Results for crystals of three elements: mean nearest-neighbour distance and density

We calculated the mean nearest-neighbour distance and density of 8 crystals of three elements with SevenNet-l3i5 in SevenNet and give the results in the table. The mean atomic mass is read off the formula, so it does not depend on the calculations.

```
crystal   structure  mean atomic mass (u)  mean nearest-neighbour distance (Å)  density (g/cm³)
MgZn3O4        R-3m                  35.6                                 2.15              5.9
SrZrO3         Imma                  45.4                                 2.20              5.2
BaSnF6         R-3m                  46.3                                 2.11              4.8
LuAlO3       I4/mcm                  50.0                                 1.96              8.3
VMo2S4         C2/m                  53.0                                 2.41              5.4
MnFe2Ni3       P2/m                  57.1                                 2.48              8.4
NiCu2Se3      P-6m2                  70.4                                 2.35              6.0
Cd4Se3S          Cm                  89.8                                 2.63              5.1
```

No crystal here has a density above that of MnFe2Ni3, which is 8.4 g/cm³, and none has one below that of BaSnF6, which is 4.8 g/cm³. Knowing the mean atomic mass of a crystal in this set says little about its density.